This table gives the longitudinal speed of sound, effective electron mass and Young's modulus of 12 crystals of space group C2 that contain sulfur. The figures were calculated, using PBEsol within the unnamed code.

| crystal | longitudinal speed of sound (km/s) | electron mass (mₑ) | Young's modulus (GPa) |
|---|---|---|---|
| GeSn3S8 | 2.67 | 0.3 | 21 |
| Al2Au2SeS3 | 3.52 | 0.3 | 51 |
| ScPSe2S2 | 3.73 | 0.8 | 39 |
| Li2In2SeS3 | 3.95 | 0.3 | 41 |
| Li2Ga2Se3S | 4.04 | 0.3 | 47 |
| Al2Ag2Se3S | 4.04 | 0.1 | 48 |
| ZnAg2SiSe2S2 | 4.26 | 0.1 | 55 |
| Li2Ga2SeS3 | 4.65 | 0.3 | 53 |
| Ga2Cu2Se3S | 4.68 | 0.1 | 85 |
| La2TaNbS8 | 4.75 | 0.4 | 75 |
| Ga2Cu2SeS3 | 5.22 | 0.1 | 95 |
| Li2Al2SeS3 | 5.40 | 0.4 | 53 |

The highest Young's modulus in the table belongs to Ga2Cu2SeS3, at 95 GPa, and the lowest to GeSn3S8, at 21 GPa. As a general trend, a crystal with a higher Young's modulus tends to have a higher longitudinal speed of sound too. The trend does not hold for Ga2Cu2Se3S and Li2Al2SeS3. Although the Young's modulus of Ga2Cu2Se3S is higher (85 GPa against 53 GPa), its longitudinal speed of sound of 4.68 km/s is lower than the 5.40 km/s of Li2Al2SeS3. Of the crystals in the table, 4 contain gallium. Their Young's modulus averages 70 GPa, against 48 GPa for the others.